# Density, volume per atom and degree of spin polarisation near the Fermi level of crystals of four elements: calculated values

Each row of the table is one of 7 crystals of four elements. The columns give density, volume per atom and degree of spin polarisation near the Fermi level, calculated with PBEsol and the program GPAW.

| crystal | density (g/cm³) | volume per atom (Å³) | degree of spin polarisation (%) |
|---|---|---|---|
| Ba2CuMoSe6 (I4/m) | 5.9 | 25.4 | 81.60 |
| CsTiSeO (Pmm2) | 4.4 | 26.2 | 80.81 |
| Cs2HfVBr6 (P-3m1) | 5.4 | 30.1 | 74.82 |
| ZrRuPb2O6 (Fm-3m) | 9.0 | 13.0 | 73.58 |
| MgZn2CuO4 (P3m1) | 5.0 | 11.7 | 43.87 |
| BaY2CoO5 (Immm) | 6.3 | 13.3 | 42.11 |
| Sr2VFeO6 (P4/mmm) | 5.6 | 11.1 | 32.71 |

For Ba2CuMoSe6 the degree of spin polarisation near the Fermi level is 81.60 %, the highest value in the table. For Sr2VFeO6 it is 32.71 %, the lowest value. Compare any two crystals in the table. In most cases, the one with the higher degree of spin polarisation near the Fermi level also has the larger volume per atom. An exception to the trend: Ba2CuMoSe6 has a higher degree of spin polarisation near the Fermi level than Cs2HfVBr6 (81.60 % against 74.82 %), but a smaller volume per atom (25.4 Å³ against 30.1 Å³).